In this round I calculated bulk modulus, minimum optical phonon frequency and maximum zone-centre phonon frequency without LO shift for 16 crystals of space group C2/m using UPET with PET-OMat-S, and I list the values here.

\begin{tabular}{lrrr}
\hline
crystal & bulk modulus (GPa) & min. optical phonon at Γ (cm⁻¹) & max. phonon at Γ, no LO shift (cm⁻¹) \\
\hline
BaEuNi4P4 & 71.83 & 53.89 & 340.4 \\
TiTaV2C4 & 278.24 & 145.67 & 706.5 \\
CsYCd8 & 17.00 & 23.39 & 143.7 \\
WSi3O8 & 268.84 & 170.98 & 889.7 \\
Ta8Nb2C5 & 227.91 & 77.39 & 662.9 \\
Ta6C5 & 262.81 & 125.51 & 699.6 \\
Nb4AlN5 & 255.90 & 84.15 & 636.4 \\
Ni3Au2Sn2 & 102.08 & 49.77 & 227.1 \\
Ba5SeS4 & 40.03 & 57.54 & 206.9 \\
MnFe2Ni3 & 122.52 & 142.94 & 275.2 \\
Li2FeCoO4 & 115.42 & 190.99 & 539.8 \\
Ni4WMo & 230.54 & 106.26 & 269.6 \\
Ta3Te4 & 74.59 & 63.60 & 203.3 \\
Zr5Hf2N7 & 239.84 & 101.76 & 503.5 \\
Ti5C2N3 & 247.50 & 232.34 & 652.1 \\
TaW2Mo2 & 257.16 & 125.16 & 229.2 \\
\hline
\end{tabular}

The minimum optical phonon frequency ranges from 23.39 cm⁻¹ for CsYCd8 to 232.34 cm⁻¹ for Ti5C2N3. Broadly, a crystal with a higher minimum optical phonon frequency also has a higher bulk modulus in these results.

The trend does not hold for Li2FeCoO4 and Nb4AlN5. Although the minimum optical phonon frequency of Li2FeCoO4 is higher (190.99 cm⁻¹ compared with 84.15 cm⁻¹), its bulk modulus of 115.42 GPa is lower than the 255.90 GPa of Nb4AlN5. I see a further case with MnFe2Ni3 and Zr5Hf2N7: MnFe2Ni3 has the higher minimum optical phonon frequency (142.94 cm⁻¹, compared with 101.76 cm⁻¹ for Zr5Hf2N7), but its bulk modulus is lower, at 122.52 GPa against 239.84 GPa. I should add that these calculations say nothing about whether every one of these crystals can be made. Some exist only on paper.